A computational survey of net spin moments per atom in crystals of space group Amm2

We report the net spin moments per atom of 9 crystals of space group Amm2, calculated at the PBE level with FLEUR. Values of the mean atomic mass are derived from the formula rather than from the calculations. These calculations give no indication of whether each crystal can be synthesised, and some of them have so far been proposed only on paper.

| crystal | net moment per atom (μB) | mean atomic mass (u) |
|---|---|---|
| Co3Ni5B4 | 0.18 | 42.8 |
| Al5CoNi3Ru | 0.09 | 47.1 |
| Al4Co2NiPt | 0.22 | 59.9 |
| Mn3Cu3Sn2 | 1.05 | 74.1 |
| Al5CoNiPt2Ru | 0.12 | 74.4 |
| FeCu2Sn | 0.58 | 75.4 |
| MnCu7Sb4 | 0.27 | 82.2 |
| MnCu7Bi4 | 0.28 | 111.3 |
| Mn3Au3Sn2 | 1.43 | 124.1 |

On the whole, the data show a positive tendency, with a larger net spin moment per atom mostly found alongside a higher mean atomic mass. One exception is MnCu7Sb4 relative to Mn3Cu3Sn2. The mean atomic mass is 82.2 u for MnCu7Sb4 and 74.1 u for Mn3Cu3Sn2, but the net spin moment per atom of MnCu7Sb4, 0.27 μB, is smaller than the 1.05 μB of Mn3Cu3Sn2. Values of the net spin moment per atom range from 0.09 μB for Al5CoNi3Ru to 1.43 μB for Mn3Au3Sn2.